Point defects in crystals that contain zirconium compared by gap between filled and empty levels and maximum atomic spin moment

The table lists the gap between filled and empty levels and maximum atomic spin moment of 6 point defects in crystals that contain zirconium, calculated with PBE in CP2K. Before these calculations, the crystal structures were relaxed with LDA.

| crystal | crystal structure | defect | gap between filled and empty levels (eV) | max. spin moment of an atom (μB) |
|---|---|---|---|---|
| ZrHfO4 | P-4m2 | Hf vacancy, +2.4% biaxial strain in the (001) plane, cell of 47 atoms | 0.326 | 0.7 |
| ZrHf3O8 | Pmm2 | V-doped, cell of 24 atoms | 0.294 | 1.0 |
| ZrSiGe2O8 | C2/m | Bi-doped, cell of 48 atoms | 0.239 | 0.4 |
| ZrGeO4 | I-4m2 | Sc-doped, cell of 30 atoms | 0.000 | 0.1 |
| ZrO2 | P2_1/c | La-doped, cell of 24 atoms | 0.000 | 0.2 |
| Ba2ZrTiO6 | P4mm | O vacancy (next to 2 Zr), cell of 39 atoms | 0.000 | 0.0 |

Broadly, a larger maximum atomic spin moment goes with a larger gap between filled and empty levels in this set. V-doped ZrHf3O8 runs against this trend: its maximum atomic spin moment is larger than that of the Hf vacancy in ZrHfO4 (1.0 μB against 0.7 μB), yet its gap between filled and empty levels, at 0.294 eV, is smaller than the 0.326 eV of the Hf vacancy in ZrHfO4.